# Arsenic-doped crystals: distance to the site's neighbours, substitution energy, density of states near the Fermi level and change in volume per atom

The table lists the distance to the site's neighbours, substitution energy, density of states near the Fermi level and change in volume per atom of 7 arsenic-doped crystals. All values were calculated with PBEsol in the unnamed plane-wave code.

| crystal | crystal structure | defect | mean distance to neighbours (Å) | substitution energy (eV) | DOS within 0.4 eV of the Fermi level (states/eV per atom) | change in volume (%) |
|---|---|---|---|---|---|---|
| Si6GeC5 | Cm | As-doped, cell of 48 atoms | 2.2786 | -0.1 | 0.10 | -0.25 |
| NbN | WC type | As-doped, cell of 36 atoms | 2.3573 | 4.8 | 0.14 | 0.36 |
| PtSi | Pnma | As-doped, cell of 32 atoms | 2.6807 | 1.3 | 0.26 | 1.04 |
| RhGe | P2_13 | As-doped, cell of 32 atoms | 2.8126 | 0.7 | 0.34 | 0.73 |
| YSi3 | I4/mmm | As-doped, cell of 32 atoms | 2.6752 | 0.1 | 0.38 | 0.76 |
| Ti8Si7Ge | C2/m | As-doped, cell of 32 atoms | 2.8008 | 0.0 | 0.59 | 1.51 |
| FeSi | CsCl type | As-doped, cell of 32 atoms | 2.3921 | 2.1 | 0.62 | 1.46 |

The change in volume per atom is largest for As-doped Ti8Si7Ge (1.51 %) and smallest for As-doped Si6GeC5 (-0.25 %). The change in volume per atom and the density of states near the Fermi level tend to rise together. A larger change in volume per atom mostly goes with a higher density of states near the Fermi level. One exception is As-doped PtSi. It has a larger change in volume per atom than As-doped RhGe (1.04 % against 0.73 %), but a lower density of states near the Fermi level (0.26 states/eV per atom against 0.34 states/eV per atom). Defect energies here are for neutral defects. Atoms come from or go to the pure elements.